We run VASP 6.6.1 with PBEsol on 7 crystals of three elements and report their calculated elastic constant C12, effective hole mass and elastic constant C44 in the table.

```
crystal,structure,C12 (GPa),hole mass (mₑ),C44 (GPa)
ScInN2,P-3m1,110.89,0.40,108.86
AgBiS2,R-3m,63.97,0.25,17.38
Mg3HgSe4,P-43m,43.00,0.35,21.56
Al5InN6,P4/mmm,36.19,0.44,231.33
ScCuS2,R-3m,33.80,0.44,0.16
Sr2PBr,R-3m,19.61,0.67,19.81
Cs3RbI4,Im-3m,6.56,1.02,6.93
```

Where the effective hole mass is larger, the elastic constant C12 is usually lower. An exception is ScInN2, whose effective hole mass of 0.40 mₑ is larger than that of AgBiS2 (0.25 mₑ), while its elastic constant C12, 110.89 GPa, is higher than that of AgBiS2, 63.97 GPa.